Minimum direct gap, mean nearest-neighbour distance and electron affinity of films with (100) faces that contain oxygen

We ran PBEsol calculations in VASP 6.6.1 for 6 films with (100) faces that contain oxygen. The table shows the resulting minimum direct gap, mean nearest-neighbour distance and electron affinity.

| crystal | crystal structure | film | minimum direct gap (eV) | mean nearest-neighbour distance (Å) | electron affinity (eV) |
|---|---|---|---|---|---|
| In2O3(100) | C2/m | 5.8 Å | 0.792 | 2.091 | 5.6 |
| GeSnO4(100) | I-4m2 | 5.8 Å | 1.489 | 1.885 | 5.2 |
| Mg10Zn3Sn2O15(100) | – | 13 Å, Sn at the surface | 1.161 | 2.034 | 4.3 |
| ZrO2(100) | – | 9 Å, Zr at the surface | 3.070 | 2.056 | 2.1 |
| Li3Al2GaO6(100) | C2/m | 4.3 Å | 2.301 | 1.789 | 2.3 |
| PbO2(100) | rutile | 5.0 Å | 0.924 | 2.132 | 6.9 |

As a rule, a larger electron affinity comes with a smaller minimum direct gap. There may be exceptions. Compare GeSnO4(100) (electron affinity 5.2 eV, minimum direct gap 1.489 eV) with Mg10Zn3Sn2O15(100) (electron affinity 4.3 eV, minimum direct gap 1.161 eV). GeSnO4(100) has the larger electron affinity, yet the larger minimum direct gap. In2O3(100) has the smallest minimum direct gap of all entries. ZrO2(100) has the largest minimum direct gap.